Band gaps of crystals of space group Cm that contain arsenic

Below are the band gaps of 11 crystals of space group Cm that contain arsenic. We calculated them with r2SCAN, using the unnamed plane-wave code. The calculations used structures already relaxed with a different method, PBEsol. Mean atomic mass comes from the chemical formula alone. No calculation was needed for it.

| crystal | band gap (eV) | mean atomic mass (u) |
|---|---|---|
| Al3In2As2P3 | 1.4 | 55 |
| Co3Ni3As4P2 | 0.0 | 60 |
| AlGa4As4P | 1.5 | 64 |
| Ga2In2AsP3 | 1.1 | 67 |
| Al2In4As3P3 | 1.3 | 69 |
| GaInAsP | 0.9 | 73 |
| AlGaIn2As4 | 0.7 | 78 |
| Co2SbAs | 0.0 | 79 |
| Ga3InSbAs3 | 0.0 | 84 |
| Ga8In2Sb5As5 | 0.0 | 89 |
| AlGa2InBi3As | 0.0 | 123 |

Here band gap and mean atomic mass mostly move in opposite directions. A larger band gap usually comes with a lower mean atomic mass. GaInAsP and Co3Ni3As4P2 break the pattern. With 0.9 eV against 0.0 eV, GaInAsP has the larger band gap. Its mean atomic mass of 73 u is higher than the 60 u of Co3Ni3As4P2. Split the table in two. The 6 crystals that contain phosphorus have a mean band gap of 1.0 eV. The others have a mean of 0.1 eV.